## Selected films with (10-10) faces: calculated ionisation energy and electron affinity

Values of ionisation energy and electron affinity are given for 12 films with (10-10) faces. They were obtained from LDA calculations run in CP2K 2026.2. The atomic positions and cell shapes come from an earlier relaxation with r2SCAN.

| crystal | crystal structure | film | ionisation energy (eV) | electron affinity (eV) |
|---|---|---|---|---|
| Na3P(10-10) | P6_3/mmc | 4.3 Å | 2.46 | 2.4 |
| Cs2ScCoBr6(10-10) | P-3m1 | 19.7 Å | 3.23 | 2.7 |
| ZrSiC2(10-10) | P6_3mc | 5.7 Å | 3.31 | 3.2 |
| Mg3Se2S(10-10) | P-3m1 | 6.6 Å | 4.38 | 3.7 |
| SiC(10-10) | P6_3mc | 8.0 Å, H-capped | 4.98 | 2.2 |
| AlGaInAs3(10-10) | P6_3mc | 7.1 Å | 5.00 | 4.1 |
| InSb(10-10) | wurtzite | 4.0 Å | 5.05 | 3.9 |
| ZnTe(10-10) | P6_3mc | 11.1 Å | 5.28 | 4.0 |
| MgO(10-10) | wurtzite | 5.7 Å | 5.70 | 3.0 |
| Cs2MgCdBr6(10-10) | P-3m1 | 13.1 Å | 6.03 | 2.8 |
| MgTe(10-10) | wurtzite | 7.9 Å | 6.16 | 3.8 |
| CsCaBr3(10-10) | P6_3/mmc | 20.0 Å | 6.34 | 2.3 |

The electron affinity is largest for AlGaInAs3(10-10) and smallest for SiC(10-10), at 4.1 eV and 2.2 eV respectively. Within this set, the ionisation energy gives no useful indication of the electron affinity.